The table below lists the minimum direct gap, electron affinity and ionisation energy of 10 films with (11-20) faces, as calculated with PBE in PySCF. Before these calculations, the structures were relaxed with PBEsol.

| crystal | crystal structure | film | minimum direct gap (eV) | electron affinity (eV) | ionisation energy (eV) |
|---|---|---|---|---|---|
| HgSe(11-20) | wurtzite | 6.5 Å | 1.1 | 4.395 | 5.49 |
| AlGaPN(11-20) | P3m1 | 5.3 Å | 1.3 | 4.334 | 5.41 |
| TaGe2Sb(11-20) | R3m | 3.7 Å | 0.6 | 4.286 | 4.79 |
| SnGeSiC(11-20) | P3m1 | 3.7 Å | 0.7 | 4.137 | 4.85 |
| SnPbTeSe(11-20) | R3m | 6.6 Å | 0.6 | 4.045 | 4.39 |
| InBP2(11-20) | R3m | 5.4 Å | 0.5 | 4.043 | 4.26 |
| SnPbTeS(11-20) | R3m | 8.6 Å | 0.9 | 3.531 | 4.36 |
| TlBiS2(11-20) | R-3m | 8.2 Å | 1.6 | 3.262 | 4.70 |
| Al2CO(11-20) | P-6m2 | 3.5 Å | 2.7 | 2.955 | 5.41 |
| K2BrCl(11-20) | R-3m | 6.8 Å | 3.8 | 1.617 | 5.46 |

The minimum direct gap ranges from 0.5 eV for InBP2(11-20) to 3.8 eV for K2BrCl(11-20). As a rule, though not always, the crystals whose minimum direct gap is larger are also those whose ionisation energy is higher. Not every pair fits, however. For SnPbTeS(11-20) and TaGe2Sb(11-20) the minimum direct gap is 0.9 eV and 0.6 eV, and the ionisation energy is 4.36 eV and 4.79 eV, so the larger minimum direct gap here goes with the lower ionisation energy. Dividing the table into the 3 crystals that contain tin and those that do not gives mean minimum direct gap values of 0.7 eV and 1.7 eV respectively.